This table contains minimum direct gap and effective hole mass of 6 crystals that contain sulfur. The values come from GLLB-SC calculations run in GPAW. Structures used here come from an earlier relaxation with PBE.

```
crystal            minimum direct gap (eV)  hole mass (mₑ)
MgHg2SeS2 (P3m1)                      0.83             0.2
Zn6Te2Se3S (P3m1)                     0.85             0.3
Zr3PtS8 (R-3m)                        1.35             0.7
NaS (P-62m)                           2.92             1.2
MgZnCd2S4 (I-4)                       3.32             0.5
Cs2Al2SO3 (R-3m)                      6.65             2.3
```

The minimum direct gap ranges from 0.83 eV for MgHg2SeS2 to 6.65 eV for Cs2Al2SO3. Crystals with a larger effective hole mass tend to have a larger minimum direct gap as well. The tendency does not hold for Zr3PtS8 compared with MgZnCd2S4. With effective hole mass values of 0.7 mₑ and 0.5 mₑ, their minimum direct gaps are 1.35 eV and 3.32 eV, so the minimum direct gap of Zr3PtS8 is smaller.